Reading a table of crystals that contain copper: density of states near the Fermi level, mean nearest-neighbour distance, formation energy and density

The table below lists the density of states near the Fermi level, mean nearest-neighbour distance, formation energy and density of 11 crystals that contain copper, all calculated with PBEsol in VASP.

```
crystal           DOS within 0.2 eV of the Fermi level (states/eV per atom)  mean nearest-neighbour distance (Å)  formation energy (eV/atom)  density (g/cm³)
Cu5Ir3 (Cmm2)                                                         0.705                               2.5516                       0.101           14.687
In3CuAu2 (P3m1)                                                       0.372                               2.7172                       0.030           10.887
Cu3Ru (C2/m)                                                          0.534                               2.4842                       0.203           10.082
InCu4Bi (P-6m2)                                                       0.319                               2.5601                       0.242            9.856
CoCu4 (R-3m)                                                          0.571                               2.4960                       0.062            9.339
InCu2 (P4/nmm)                                                        0.371                               2.5612                       0.042            8.774
InCuSnBi (P3m1)                                                       0.502                               2.7609                       0.064            8.566
TiVIn3Cu3 (P4mm)                                                      0.723                               2.6297                       0.065            8.239
Al2CuAu (P-3m1)                                                       0.385                               2.5173                      -0.219            7.926
Al5NiCu2 (Pmm2)                                                       0.384                               2.5207                      -0.173            4.857
Al6NiCu2 (P-3m1)                                                      0.326                               2.4380                      -0.277            4.155
```

No clear tendency links the mean nearest-neighbour distances to the densities of these crystals. No crystal in the table exceeds the mean nearest-neighbour distance of InCuSnBi, which is 2.7609 Å, and none falls below that of Al6NiCu2, which is 2.4380 Å.